## Calculated change in volume per atom and gap between filled and empty levels of point defects in crystals that contain hafnium

The table holds calculated change in volume per atom and gap between filled and empty levels for 16 point defects in crystals that contain hafnium. The method was r2SCAN, and the program was the unnamed code.

| crystal | crystal structure | defect | change in volume (%) | gap between filled and empty levels (eV) |
|---|---|---|---|---|
| SrHfO3 | I4/mcm | Zr-doped, cell of 40 atoms | 0.23 | 4.62 |
| HfW2O8 | P-3m1 | Mo-doped, cell of 33 atoms | -0.01 | 4.09 |
| HfTiO4 | Pmc2_1 | Zr-doped, cell of 24 atoms | 0.20 | 3.18 |
| HfSnO4 | P-42_1m | Ge-doped, cell of 24 atoms | -3.34 | 2.84 |
| Hf3N4 | I-43d | As-doped, cell of 28 atoms | 11.64 | 1.43 |
| ZrHf2TiO8 | I-4 | Nb-doped, cell of 24 atoms | -0.75 | 0.97 |
| ZrHf3O8 | P2/m | F-doped, cell of 24 atoms | 1.32 | 0.61 |
| Zr2HfTiO8 | I-42m | P-doped, cell of 24 atoms | 9.10 | 0.33 |
| HfCu2Se3 | C2/m | Cl-doped, cell of 24 atoms | 0.30 | 0.00 |
| BaSrHf2O6 | Imm2 | 16.7% F | 2.29 | 0.00 |
| HfMoAs4 | Cm | Zn-doped, cell of 36 atoms | -0.04 | 0.00 |
| Hf2SiGeO8 | I-4 | Sb-doped, cell of 60 atoms | 2.31 | 0.00 |
| HfSiC2 | Cm | Nb-doped, −1.5% biaxial strain in the (11-20) plane, cell of 32 atoms | -0.54 | 0.00 |
| Hf3Ge3N8 | Imm2 | O-doped, cell of 28 atoms | 0.45 | 0.00 |
| Zr3HfO8 | I-42m | Y-doped, cell of 48 atoms | 1.02 | 0.00 |
| HfGeSe | P4/nmm | Br-doped, cell of 48 atoms | 0.40 | 0.00 |

Compare the change in volume per atom with the gap between filled and empty levels. No clear pattern appears.